For 8 crystals of two elements, the formation energy, volume per atom and density were obtained from PBEsol calculations carried out in GPAW 26.7.0, and the results are compiled below.

```json
[
  {"crystal": "V3B4", "structure": "Immm", "formation energy (eV/atom)": -0.86, "volume per atom (Å³)": 8.394, "density (g/cm³)": 5.541},
  {"crystal": "FeCo", "structure": "I4_1/amd", "formation energy (eV/atom)": 0.07, "volume per atom (Å³)": 10.937, "density (g/cm³)": 8.713},
  {"crystal": "PtIr9", "structure": "P-6m2", "formation energy (eV/atom)": 0.10, "volume per atom (Å³)": 14.204, "density (g/cm³)": 22.505},
  {"crystal": "NbSi", "structure": "NiAs type", "formation energy (eV/atom)": -0.42, "volume per atom (Å³)": 15.730, "density (g/cm³)": 6.386},
  {"crystal": "Ga4Ag", "structure": "Ccce", "formation energy (eV/atom)": 0.00, "volume per atom (Å³)": 18.303, "density (g/cm³)": 7.018},
  {"crystal": "Si5Ge", "structure": "P3m1", "formation energy (eV/atom)": 0.01, "volume per atom (Å³)": 20.551, "density (g/cm³)": 2.869},
  {"crystal": "SiSb", "structure": "WC type", "formation energy (eV/atom)": 0.55, "volume per atom (Å³)": 21.152, "density (g/cm³)": 5.882},
  {"crystal": "PbTe", "structure": "CsCl type", "formation energy (eV/atom)": -0.18, "volume per atom (Å³)": 29.755, "density (g/cm³)": 9.342}
]
```

No clear relation between formation energy and volume per atom is apparent in this set. The upper end of the formation energy range is occupied by SiSb (0.55 eV/atom) and the lower end by V3B4 (−0.86 eV/atom).